### Worked example: density and minimum direct gap of crystals of space group R3m that contain sulfur

The table holds calculated density and minimum direct gap for 9 crystals of space group R3m that contain sulfur. The method was r2SCAN, and the program was the unnamed code.

```
crystal     density (g/cm³)  minimum direct gap (eV)
AgCSN                  3.03                      3.0
Na3SbSeS3              3.16                      2.2
CuSiAsS                4.34                      0.6
AuCSN                  4.99                      1.9
AgGaS2                 5.26                      1.2
Cd5Te2S3               5.22                      0.4
Mg2Hg2SeS3             5.16                      1.0
CuCSN                  2.98                      2.8
HfTeS                  6.79                      1.1
```

There is a trend. A higher density tends to go with a smaller minimum direct gap. Compare AgGaS2 and CuSiAsS. The density is higher for AgGaS2, 5.26 g/cm³ against 4.34 g/cm³. Still, the minimum direct gap of AgGaS2 is larger, 1.2 eV against 0.6 eV. The minimum direct gap ranges from 0.4 eV for Cd5Te2S3 to 3.0 eV for AgCSN. Take the 3 crystals that contain carbon. Their minimum direct gap is 2.6 eV on average. The remaining crystals average 1.1 eV.